## Results for crystals with the cubic perovskite structure: calculated band gap, density and lattice parameter a

Calculations with LAK in VASP 6.6.1 provided the band gap, density and lattice parameter a of 7 crystals with the cubic perovskite structure, which are presented in the following table. The column for mean atomic mass is derived from the chemical formulae rather than from the calculations.

| crystal | band gap (eV) | density (g/cm³) | mean atomic mass (u) | a (Å) |
|---|---|---|---|---|
| TiBiO3 | 0.0 | 8.0 | 60.97 | 3.988 |
| TlHgBr3 | 0.0 | 6.0 | 128.94 | 5.623 |
| CsHgBr3 | 0.0 | 5.2 | 114.64 | 5.678 |
| AlGaO3 | 0.0 | 4.9 | 28.94 | 3.649 |
| SrSnSe3 | 0.0 | 4.9 | 88.65 | 5.330 |
| CsCaBr3 | 5.2 | 3.7 | 82.54 | 5.701 |
| KCuCl3 | 0.0 | 3.1 | 41.80 | 4.843 |

For most pairs of crystals in the table, the one with the higher mean atomic mass also has the larger lattice parameter a. One departure from the trend concerns TlHgBr3 and CsCaBr3. With 128.94 u against 82.54 u, TlHgBr3 has the higher mean atomic mass, but its lattice parameter a (5.623 Å) is smaller than that of CsCaBr3 (5.701 Å).